For this report I calculated the elastic constant C12, elastic constant C33 and density of 19 crystals of four elements with PET-MAD-S 1.6+D3(BJ), using UPET 0.3.1, and the results are collected in the table.

```
crystal      structure  C12 (GPa)  C33 (GPa)  density (g/cm³)
YAlInN3           P3m1      153.7      408.6            6.490
YScAlN3           P3m1      124.5      428.7            5.001
AlGa3TlN5          R3m      107.2      389.6            6.981
Cu2AgPSe4        I-42m       60.7       72.8            5.659
AlGaAg2S4          I-4       59.3       73.2            4.353
ScAlGaN3          I4mm       52.6      390.4            5.286
AlGaAg2Se4         I-4       50.8       63.9            5.373
Al2InAsP2         P3m1       47.2      145.0            3.732
Mg2Cd4TeS5        P3m1       45.5       92.8            4.253
AlInSbAs          P3m1       41.9      114.1            4.935
Al2Ga2InAs5        R3m       40.6      133.8            4.808
Zn2CdHgSe4         R3m       39.7      103.9            6.196
Zn2Cd3Te3S2        R3m       36.0       92.0            5.441
Mo2TeSe2S          R3m       25.9       41.5            6.724
Bi2TeSeS           R3m       24.0       42.9            7.407
GaIn3TeSe3        P3m1       21.4       38.7            5.494
BaZnAsF         P4/nmm       21.2       67.9            5.845
Mg2ZnCdTe4       P-4m2       20.5       54.9            4.773
V2MoSiO10          P-4        1.9       44.5            3.768
```

Crystals with a higher elastic constant C12 mostly have a higher elastic constant C33 as well, though this is a tendency and not a strict rule. For Cu2AgPSe4 and Al2Ga2InAs5, the relation is reversed. The elastic constant C12 of Cu2AgPSe4 is higher (60.7 GPa against 40.6 GPa), but its elastic constant C33 is lower (72.8 GPa against 133.8 GPa). The comparison of AlGaAg2Se4 with Zn2CdHgSe4 breaks the tendency too: AlGaAg2Se4 has a higher elastic constant C12, 50.8 GPa rather than 39.7 GPa, but an elastic constant C33 that is lower, 63.9 GPa rather than 103.9 GPa. Averaged over the 4 crystals that contain nitrogen, the elastic constant C33 is 404.3 GPa. For the remaining crystals the average is 78.8 GPa.